## Crystals that contain cobalt: net spin moments per atom

For a first look at crystals that contain cobalt, the table shows the net spin moments per atom of 9 of them, as calculated with HSE06 in VASP. The crystal structures themselves come from an earlier relaxation with PBEsol, a separate method. You do not need a calculation for the mean atomic mass: it comes straight from the formula.

| crystal | mean atomic mass (u) | net moment per atom (μB) |
|---|---|---|
| CoH3 (ReO3 type) | 15.49 | 0.00 |
| Ca4CoNiO6 (C2/m) | 31.16 | 0.08 |
| BeCo (CsCl type) | 33.97 | 0.01 |
| CdCoF4 (Cmmm) | 41.22 | 0.50 |
| CoNiSi (half-Heusler) | 48.57 | 0.75 |
| FeCo3 (Cu3Au type) | 58.16 | 2.12 |
| Co3InN (Pm-3m) | 61.13 | 0.64 |
| Fe2CoNi4Pd (P4/mmm) | 63.98 | 1.44 |
| Co2NiIr (P4/mmm) | 92.19 | 1.47 |

As a general tendency, the mean atomic mass is higher where the net spin moment per atom is larger. The trend is not followed by FeCo3 and Fe2CoNi4Pd. The net spin moment per atom of FeCo3 is larger (2.12 μB, against 1.44 μB for Fe2CoNi4Pd), while the mean atomic mass of FeCo3, at 58.16 u, is lower than the 63.98 u of Fe2CoNi4Pd. The net spin moment per atom runs from 0.00 μB for CoH3 up to 2.12 μB for FeCo3.